## Point defects in crystals that contain selenium compared by change in volume per atom, distance to the site's neighbours and maximum atomic spin moment

The table below lists the change in volume per atom, distance to the site's neighbours and maximum atomic spin moment of 12 point defects in crystals that contain selenium, calculated with r2SCAN in the unnamed plane-wave code.

```
crystal     crystal structure                      defect  change in volume (%)  mean distance to neighbours (Å)  max. spin moment of an atom (μB)
K2CdSiSe4                 I-4  Bi-doped, cell of 32 atoms                   2.5                           2.9167                              0.29
Ga2HgSe4                  I-4                       5% Bi                   1.8                           2.7391                              0.19
NaCrSe2                  R-3m  Te-doped, cell of 28 atoms                   1.9                           2.7134                              2.98
Mg2ZnSe2S               I-4m2                    11.1% As                   1.1                           2.6679                              0.33
MgSe                 wurtzite  Ag-doped, cell of 48 atoms                   0.1                           2.6287                              0.28
KNi2Se2                I4/mmm  Mn-doped, cell of 25 atoms                   3.2                           2.4888                              3.92
InCuSe2                 I-42d  Mo-doped, cell of 32 atoms                  -1.1                           2.4627                              0.83
BaAl2Se2S2               Cccm                    6.25% As                   0.1                           2.4562                              0.41
Zn2SeS                   P3m1  Fe-doped, cell of 32 atoms                   0.1                           2.3872                              3.35
Na4SeSO8                 F222   F-doped, cell of 28 atoms                   2.0                           2.1859                              0.22
ZrCdSeC                  P3m1  Ta-doped, cell of 36 atoms                  -0.8                           1.8658                              0.13
K3NaSe2O8               P-3m1   V-doped, cell of 42 atoms                   0.7                           1.7062                              0.39
```

The maximum atomic spin moment does not follow the change in volume per atom in any clear way here. Mn-doped KNi2Se2 has the largest maximum atomic spin moment in the table, at 3.92 μB, and Ta-doped ZrCdSeC the smallest, at 0.13 μB.